**Computed change in volume per atom, density of states near the Fermi level and distance to the site's neighbours for a set of point defects in crystals that contain chlorine**

Listed: change in volume per atom, density of states near the Fermi level and distance to the site's neighbours of 6 point defects in crystals that contain chlorine. All values were calculated with PBEsol in the unnamed code.

```
crystal      crystal structure                      defect  change in volume (%)  DOS within 0.4 eV of the Fermi level (states/eV per atom)  mean distance to neighbours (Å)
Sc7Cl10                   C2/m   O-doped, cell of 34 atoms                 -1.08                                                      0.538                             1.98
ScCu2N2Cl                P-6m2  Sr-doped, cell of 24 atoms                  3.80                                                      0.777                             2.44
Li4FeCuCl8                C2/m  Zn-doped, cell of 28 atoms                  0.63                                                      0.295                             2.45
Sr3Fe2Cl2O5             I4/mmm                      25% Te                  5.83                                                      0.333                             3.17
K4PCl                     R-3m   S-doped, cell of 24 atoms                  0.01                                                      0.123                             3.22
NbVAs2Cl2                 P2/m  Ru-doped, cell of 24 atoms                 -2.97                                                      0.471                             2.45
```

A tendency is seen for the distance to the site's neighbours to be smaller in crystals whose density of states near the Fermi level is higher. An exception is Sr-doped ScCu2N2Cl: its density of states near the Fermi level is higher than that of O-doped Sc7Cl10 (0.777 states/eV per atom against 0.538 states/eV per atom), yet its distance to the site's neighbours is larger (2.44 Å against 1.98 Å). The highest density of states near the Fermi level in the table is found for Sr-doped ScCu2N2Cl (0.777 states/eV per atom), the lowest for S-doped K4PCl (0.123 states/eV per atom).